Calculated minimum direct gap and ionisation energy: films that contain indium

Here we have 16 films that contain indium, and for each one the table lists the minimum direct gap and ionisation energy, all calculated with r2SCAN in GPAW. Just so it's clear where the structures come from, they had been relaxed with PBEsol beforehand, not with the method used for these values.

\begin{tabular}{lrrrr}
\hline
crystal & crystal structure & film & minimum direct gap (eV) & ionisation energy (eV) \\
\hline
AlGaInAs3(010) & Cm & 8.2 Å & 1.572 & 5.36 \\
InCuSe2(110) & I-42d & 12.2 Å & 0.698 & 5.12 \\
GaInTe2(11-20) & R-3m & 4.2 Å & 0.596 & 5.36 \\
InP(110) & zinc blende & 14.5 Å & 1.425 & 5.41 \\
AlIn2SbAs2(010) & Imm2 & 8.7 Å & 1.092 & 4.91 \\
GaIn4P5(100) & Imm2 & 8.2 Å & 1.555 & 5.49 \\
GaIn2P3(100) & I-4m2 & 6.1 Å & 1.103 & 5.37 \\
GaInAsP(11-20) & P3m1 & 6.1 Å & 1.441 & 5.51 \\
Ga4InAs5(100) & I-4 & 9.1 Å & 1.095 & 5.17 \\
InAs(110) & – & 9 Å, As at the surface & 1.181 & 5.13 \\
GaInSbP(11-20) & P3m1 & 6.3 Å & 1.308 & 5.29 \\
GaInP2(11-20) & R3m & 4.0 Å & 2.355 & 5.75 \\
GaIn2As3(11-20) & P3m1 & 8.4 Å & 1.309 & 5.18 \\
InAuCl2(001) & – & 9 Å, Au at the surface & 3.406 & 6.57 \\
RbInBr4(010) & P2\_1/c & 7.2 Å & 3.206 & 6.83 \\
Al2GaIn2P5(010) & Cm & 6.0 Å & 1.064 & 5.69 \\
\hline
\end{tabular}

There's a trend here: go to a higher ionisation energy and the minimum direct gap tends to be larger too. One exception is Al2GaIn2P5(010) against GaIn2As3(11-20): Al2GaIn2P5(010) has the higher ionisation energy (5.69 eV against 5.18 eV), yet its minimum direct gap is smaller, 1.064 eV against 1.309 eV. Look at GaInP2(11-20) and Al2GaIn2P5(010). Their ionisation energy is nearly the same (5.75 eV, 5.69 eV), but the minimum direct gap is not: 2.355 eV for GaInP2(11-20), 1.064 eV for Al2GaIn2P5(010). If we look down the ionisation energy column, RbInBr4(010) has the highest ionisation energy, 6.83 eV, while AlIn2SbAs2(010) has the lowest ionisation energy, 4.91 eV. Here's one grouping: 6 crystals that contain arsenic, with a mean ionisation energy of 5.21 eV, and the others, with a mean of 5.69 eV.